Here are 6 crystals of space group P3m1 that contain carbon with their mean nearest-neighbour distance and lattice parameter c. None of these numbers were measured. They come from r2SCAN-L calculations run in VASP 6.6.1. No calculation went into the mean atomic mass. The formula determines it.

| crystal | mean atomic mass (u) | mean nearest-neighbour distance (Å) | c (Å) |
|---|---|---|---|
| VWSi2C4 | 42.37 | 1.91 | 10.7543 |
| HfMoSi2C4 | 47.33 | 1.95 | 11.0156 |
| NbWSi2C4 | 47.62 | 1.94 | 11.1020 |
| TaWSi2C4 | 58.63 | 1.95 | 11.0873 |
| ZrTa2SiC4 | 66.16 | 2.01 | 11.2307 |
| HfTa2SiC4 | 77.06 | 2.01 | 11.1368 |

ZrTa2SiC4 has the largest lattice parameter c in the table, at 11.2307 Å. VWSi2C4 has the smallest, at 10.7543 Å. Crystals with a larger lattice parameter c mostly have a higher mean atomic mass as well. The rule is not strict, though. Not every crystal fits. NbWSi2C4 has a larger lattice parameter c than TaWSi2C4, 11.1020 Å against 11.0873 Å. Yet its mean atomic mass is lower, 47.62 u against 58.63 u. On average, the lattice parameter c is 11.1516 Å for the 3 crystals that contain tantalum, and 10.9573 Å for the others.